The product of resistivity and mean free path, phonon-limited resistivity at 300 K and volume per atom of crystals that contain copper from calculation

The table lists the product of resistivity and mean free path, phonon-limited resistivity at 300 K and volume per atom of 8 crystals that contain copper. I calculated all values with r2SCAN in the unnamed code.

| crystal | structure | resistivity × mean free path (×10⁻¹⁶ Ω m²) | resistivity from phonons at 300 K (μΩ cm) | volume per atom (Å³) |
|---|---|---|---|---|
| Nb3AlCu2 | P4/mmm | 10.752 | 19.28 | 15.41 |
| Cu4PdSn | F-43m | 9.151 | 20.18 | 13.63 |
| AlNi2Cu | P4/mmm | 18.058 | 8.71 | 11.20 |
| Ti2CuMo | P4/mmm | 8.420 | 31.67 | 15.07 |
| ZrNi4Cu | F-43m | 11.926 | 13.87 | 12.33 |
| CuAu3 | Cu3Au type | 10.286 | 5.01 | 16.11 |
| InCuAg | half-Heusler | 7.985 | 5.40 | 19.08 |
| InCu2 | cubic Laves | 12.343 | 7.07 | 14.64 |

The volume per atom is largest for InCuAg (19.08 Å³) and smallest for AlNi2Cu (11.20 Å³). The volume per atom and the product of resistivity and mean free path tend to move in opposite directions in this set. Nb3AlCu2 does not follow this: its volume per atom is larger than that of Cu4PdSn (15.41 Å³ against 13.63 Å³), yet its product of resistivity and mean free path is larger (10.752 ×10⁻¹⁶ Ω m² against 9.151 ×10⁻¹⁶ Ω m²).